The net spin moment per atom and formation energy of crystals of three elements

Using VASP 6.6.1 and PBEsol, we calculated the net spin moment per atom and formation energy for 12 crystals of three elements, and the table shows the results. Mean atomic masses need no calculations of this kind, since the formula fixes them.

\begin{tabular}{lrrr}
\hline
crystal & mean atomic mass (u) & net moment per atom (μB) & formation energy (eV/atom) \\
\hline
Gd2SeO2 (I4/mmm) & 85.09 & 2.800 & -3.1259 \\
Mn2Fe5Co3 (P4/mmm) & 56.59 & 1.947 & 0.0350 \\
TbGaAs (P-6m2) & 101.19 & 1.910 & -0.7072 \\
Li2EuAg3 (Cmmm) & 81.58 & 1.199 & -0.2285 \\
MgMn2O4 (I4\_1/a) & 28.31 & 1.142 & -1.9932 \\
MnInNi2 (Heusler) & 71.79 & 1.026 & -0.0845 \\
Mn2Au3Rh3 (P-4m2) & 126.19 & 0.951 & -0.0231 \\
Co2Ni2Ru (R-3m) & 67.26 & 0.773 & 0.1276 \\
V3Al3P8 (R3) & 34.40 & 0.571 & -0.0537 \\
CoCu4Ru (R-3m) & 69.03 & 0.491 & 0.8618 \\
MnAg4Sn (R3m) & 100.85 & 0.000 & 0.2364 \\
SrMnIn2 (P4/nmm) & 93.05 & 0.000 & 0.0689 \\
\hline
\end{tabular}

No crystal in the table exceeds the formation energy of CoCu4Ru, at 0.8618 eV/atom, and none falls below that of Gd2SeO2, at −3.1259 eV/atom. Here net spin moment per atom and formation energy pull in opposite directions. Where the net spin moment per atom is larger, the formation energy is usually lower. Not every crystal fits. Mn2Fe5Co3 has a net spin moment per atom of 1.947 μB and MgMn2O4 one of 1.142 μB, so the net spin moment per atom of Mn2Fe5Co3 is larger. Yet the formation energy of Mn2Fe5Co3 is higher: 0.0350 eV/atom against −1.9932 eV/atom. Split the table in two. The 3 crystals that contain cobalt average 0.3415 eV/atom in formation energy, the others −0.6568 eV/atom.